Table 1 lists the elastic constant C11, density, elastic constant C44 and volume per atom of 9 crystals of space group Pm-3m that contain tellurium, calculated at the MACE-MPA-0 level with MACE.

| crystal | C11 (GPa) | density (g/cm³) | C44 (GPa) | volume per atom (Å³) |
|---|---|---|---|---|
| Ca4Te3Se | 83.56 | 4.127 | 22.7 | 31.29 |
| Ba4TeSe3 | 78.68 | 4.869 | 15.9 | 38.96 |
| Zn3PbTe4 | 76.20 | 6.912 | 17.1 | 27.44 |
| Cd3PbTe4 | 74.22 | 7.148 | 14.8 | 30.63 |
| Te | 74.01 | 6.496 | 5.1 | 32.62 |
| Ba3GeTe4 | 72.50 | 5.075 | 9.8 | 40.69 |
| BaCd3Te4 | 69.23 | 6.101 | 10.8 | 33.51 |
| Li3TlTe3 | 51.10 | 4.525 | 7.7 | 31.87 |
| Na3TlTe3 | 44.83 | 4.259 | 4.9 | 36.55 |

Among the crystals listed, the highest elastic constant C11 is found for Ca4Te3Se, at 83.56 GPa, while Na3TlTe3 has the lowest, at 44.83 GPa. With few exceptions, the elastic constant C44 is higher where the elastic constant C11 is higher. One departure from this trend involves Te and BaCd3Te4: although the elastic constant C11 of Te is higher (74.01 GPa versus 69.23 GPa), its elastic constant C44, 5.1 GPa, is lower than that of BaCd3Te4, 10.8 GPa. Although their elastic constants C11 are almost equal, 74.22 GPa for Cd3PbTe4 and 74.01 GPa for Te, the elastic constants C44 differ markedly: 14.8 GPa against 5.1 GPa.